**Density and mean nearest-neighbour distance for a set of crystals that contain germanium**

The table lists the density and mean nearest-neighbour distance of 13 crystals that contain germanium, calculated with PBEsol in GPAW.

| crystal | structure | density (g/cm³) | mean nearest-neighbour distance (Å) |
|---|---|---|---|
| CaGeH2O4 | I-42d | 3.63 | 1.43 |
| SiGe | Cc | 3.90 | 2.39 |
| ZrSi5Ge6 | P3m1 | 4.12 | 2.42 |
| Ge3Sn | C2/m | 5.43 | 2.51 |
| ZnCu2GeSe4 | Aem2 | 5.60 | 2.39 |
| InAgGe2O6 | R-3 | 5.62 | 2.01 |
| Zr2Si3Ge | C2 | 5.68 | 2.66 |
| ZnGeSe3 | R3c | 5.87 | 2.50 |
| InCdGe | half-Heusler | 6.85 | 2.87 |
| FeGe | P6/mmm | 7.67 | 2.45 |
| Ti2WGe6 | C222 | 8.67 | 2.63 |
| VW3Si6Ge2 | Cm | 9.31 | 2.59 |
| Ta3Ru3SiGe2 | P-6 | 12.60 | 2.51 |

The mean nearest-neighbour distance ranges from 1.43 Å for CaGeH2O4 to 2.87 Å for InCdGe. Crystals with a higher density mostly have a larger mean nearest-neighbour distance as well. Compare Ta3Ru3SiGe2 with InCdGe: the density is 12.60 g/cm³ and 6.85 g/cm³, so Ta3Ru3SiGe2 has the higher density. The mean nearest-neighbour distance of Ta3Ru3SiGe2 (2.51 Å) is nevertheless smaller than that of InCdGe (2.87 Å). Another counterexample: the density is higher for InAgGe2O6 (5.62 g/cm³) than for ZrSi5Ge6 (4.12 g/cm³), whereas the mean nearest-neighbour distance is smaller for InAgGe2O6 (2.01 Å) than for ZrSi5Ge6 (2.42 Å). The density is almost equal for InAgGe2O6 and Zr2Si3Ge, at 5.62 g/cm³ and 5.68 g/cm³. Their mean nearest-neighbour distance differs clearly: 2.01 Å against 2.66 Å.